This table contains change in volume per atom, maximum gap near the Fermi level and substitution energy of 12 point defects in crystals that contain indium, computed at the PBE level with VASP.

```
crystal     crystal structure                                                                defect  change in volume (%)  max. gap near the Fermi level (eV)  substitution energy (eV)
Al3InN4                 Pm-3m                                            Ti-doped, cell of 32 atoms                 -2.13                               1.921                    -4.249
ScGaInN3                 P3m1                                            Zn-doped, cell of 24 atoms                  0.41                               1.054                     2.076
ScInN2                  P-3m1                                            Sn-doped, cell of 36 atoms                 -0.08                               0.686                     0.346
ScAlInN3                 P3m1                                             C-doped, cell of 48 atoms                  0.49                               0.685                     3.770
GaInO3                    R32                                            Zn-doped, cell of 40 atoms                 -1.04                               1.403                     2.048
Al2GaIn2N5                R3m                                             C-doped, cell of 30 atoms                  0.44                               0.823                     2.932
MgAlInO4                  R3m                                            Zn-doped, cell of 28 atoms                  0.24                               2.200                     2.638
AlInP2                     Cm                                            Pb-doped, cell of 32 atoms                  2.91                               0.587                     2.381
Al3InAs2P2                 Pm    S-doped, +2.4% biaxial strain in the (001) plane, cell of 32 atoms                 -0.44                               0.958                     0.328
AlIn5P6                    Pm                                            Hg-doped, cell of 24 atoms                 -0.24                               0.566                     1.462
YScInN3                  I4mm                                            Ti-doped, cell of 30 atoms                 -0.65                               0.613                     1.046
AlIn2AsP2                P3m1  Zn-doped, +1.5% biaxial strain in the (0001) plane, cell of 24 atoms                 -0.34                               0.548                     1.235
```

Where the change in volume per atom is larger, the substitution energy is usually higher too. An exception is seen for Sn-doped ScInN2 and Zn-doped GaInO3: Sn-doped ScInN2 has the larger change in volume per atom of the two (-0.08 % against -1.04 %), yet its substitution energy is lower (0.346 eV against 2.048 eV). A further exception is given by Pb-doped AlInP2 and C-doped Al2GaIn2N5: the change in volume per atom of Pb-doped AlInP2 is larger (2.91 % against 0.44 %), yet its substitution energy is lower (2.381 eV against 2.932 eV).

The defects are neutral, and their energies are given for atoms exchanged with the pure elements.